**Point defects in crystals that contain sulfur: maximum atomic spin moment, defect formation energy and gap between filled and empty levels**

Listed here are 6 point defects in crystals that contain sulfur together with their maximum atomic spin moment, defect formation energy and gap between filled and empty levels. The values come from rVV10 calculations run in the unnamed code.

| crystal | crystal structure | defect | max. spin moment of an atom (μB) | defect formation energy (eV) | gap between filled and empty levels (eV) |
|---|---|---|---|---|---|
| W4Te5S3 | P3m1 | S vacancy (site 2 of 3), cell of 47 atoms | 0.02 | 3.8 | 0.0 |
| Mo2TeSeS2 | P3m1 | Mo-on-Te antisite, cell of 24 atoms | 1.25 | 3.5 | 0.0 |
| P2S7 | P-1 | P vacancy (site 1 of 2), cell of 35 atoms | 0.29 | 1.8 | 0.4 |
| Cu2SO4 | Fddd | S-on-Cu antisite, cell of 28 atoms | 0.33 | 1.0 | 0.1 |
| CrPS4 | C2/m | Cr vacancy, cell of 35 atoms | 2.53 | 3.5 | 0.0 |
| CrSBr | Pmmn | S vacancy, cell of 35 atoms | 2.98 | 3.0 | 0.0 |

Crystals with a higher defect formation energy tend to have a smaller gap between filled and empty levels. The trend does not hold for the P vacancy in P2S7 and the S-on-Cu antisite in Cu2SO4. Although the P vacancy in P2S7 has a higher defect formation energy (1.8 eV versus 1.0 eV), its gap between filled and empty levels is larger, at 0.4 eV compared with 0.1 eV.

Each defect is neutral, and its energy is computed for atoms exchanged with the pure elements.